The density, formation energy and band gap given here for 10 crystals of space group I-4 were calculated, with PBEsol as the method and the unnamed code as the code.

| crystal | density (g/cm³) | formation energy (eV/atom) | band gap (eV) |
|---|---|---|---|
| CaMgSi2P4 | 2.5 | -0.52 | 1.0 |
| TaWSi2C4 | 8.2 | 0.30 | 0.0 |
| Si2Ge4SnPb | 5.6 | 0.11 | 0.0 |
| GaCu2BSe4 | 5.7 | -0.28 | 0.9 |
| ScNbS4 | 2.7 | -1.05 | 1.7 |
| Mg4SiGeO8 | 3.3 | -2.58 | 3.8 |
| CdAgAuSiS4 | 5.6 | -0.39 | 0.6 |
| GaCu2BiSe4 | 6.2 | -0.27 | 0.7 |
| KH2N | 1.2 | -0.38 | 1.9 |
| ZnAu2SiSe4 | 7.2 | -0.22 | 0.0 |

The highest density belongs to TaWSi2C4, at 8.2 g/cm³. The lowest belongs to KH2N, at 1.2 g/cm³. In most cases, the crystal with the higher density has the smaller band gap. An example that does not fit is GaCu2BiSe4, whose density (6.2 g/cm³) is higher than that of Si2Ge4SnPb (5.6 g/cm³), although its band gap (0.7 eV) is larger than that of Si2Ge4SnPb (0.0 eV). Mg4SiGeO8 and CaMgSi2P4 are another exception. Mg4SiGeO8 has the higher density (3.3 g/cm³ against 2.5 g/cm³), yet its band gap is larger than that of CaMgSi2P4 (3.8 eV against 1.0 eV).